Collected below are the density of states near the Fermi level and maximum shift of a host atom of 8 point defects in crystals that contain aluminium, obtained from r2SCAN calculations carried out with VASP.

```
crystal      crystal structure                                                     defect  DOS within 0.4 eV of the Fermi level (states/eV per atom)  max. shift of a host atom (Å)
TiAl4Cu                   Cmmm          Ti-on-Al antisite (site 5 of 5), cell of 24 atoms                                                        0.5                          0.122
TiTaAl6                 P4/mmm       Al vacancy (next to 8 Al and 4 Ta), cell of 31 atoms                                                        0.4                          0.060
Al8Cu3Ru                  C222                 Cu vacancy (site 3 of 3), cell of 35 atoms                                                        0.4                          0.065
Ti2TaNbAl12               Pmmm                        Ta-on-Ti antisite, cell of 32 atoms                                                        0.3                          0.018
NbAl6W                    C2/m  Al vacancy (next to 8 Al, 2 Nb and 2 W), cell of 23 atoms                                                        0.2                          0.100
Al3PN2                    P3m1                 Al vacancy (site 3 of 6), cell of 35 atoms                                                        0.2                          0.483
AlIn2As2N                 Imm2                           H interstitial, cell of 31 atoms                                                        0.1                          0.740
Al3In3As2N4               P3m1                          Al interstitial, cell of 37 atoms                                                        0.1                          1.843
```

No crystal in the table exceeds the Al interstitial in Al3In3As2N4 in maximum shift of a host atom (1.843 Å), and none falls below the Ta-on-Ti antisite in Ti2TaNbAl12 (0.018 Å). The table shows a general tendency for the maximum shift of a host atom to decrease with increasing density of states near the Fermi level, even if individual crystals depart from it.

Counter to this trend, the density of states near the Fermi level of the Ti-on-Al antisite in TiAl4Cu (0.5 states/eV per atom) is higher than that of the Ta-on-Ti antisite in Ti2TaNbAl12 (0.3 states/eV per atom), and yet the maximum shift of a host atom of the Ti-on-Al antisite in TiAl4Cu (0.122 Å) is larger than that of the Ta-on-Ti antisite in Ti2TaNbAl12 (0.018 Å). Taken together, the 3 crystals that contain nitrogen reach a mean maximum shift of a host atom of 1.022 Å. For the remaining crystals the mean is 0.073 Å.